## Calculation of elastic constant C33 and Poisson's ratio for crystals of space group P4/mmm that contain arsenic

The table lists the elastic constant C33 and Poisson's ratio of 9 crystals of space group P4/mmm that contain arsenic, as calculated at the PET-OMAD-S level with UPET 0.3.1. The mean atomic mass is not a result of the calculations but follows directly from the chemical formula.

```
crystal,mean atomic mass (u),C33 (GPa),Poisson's ratio
Zn2AsH,51.7,179.91,0.3409
Sc5GaAs6,62.0,170.53,0.2833
YAl2InAs4,69.7,151.82,0.3117
Mg2AsH,31.1,146.87,0.2467
Cd2AsH,75.2,114.46,0.3479
Ca2AsH,39.0,99.61,0.2227
Zn4InAs3,75.1,73.01,0.3640
KZn4As3,65.7,49.69,0.2988
RbZn4As3,71.5,48.58,0.2911
```

- A higher mean atomic mass is, in most cases, accompanied by a higher Poisson's ratio.
- A departure from this tendency is seen for RbZn4As3 and Zn2AsH. Although the mean atomic mass of RbZn4As3 (71.5 u) is higher than that of Zn2AsH (51.7 u), its Poisson's ratio is lower, at 0.2911 against 0.3409.
- The Poisson's ratio ranges from 0.2227 for Ca2AsH to 0.3640 for Zn4InAs3.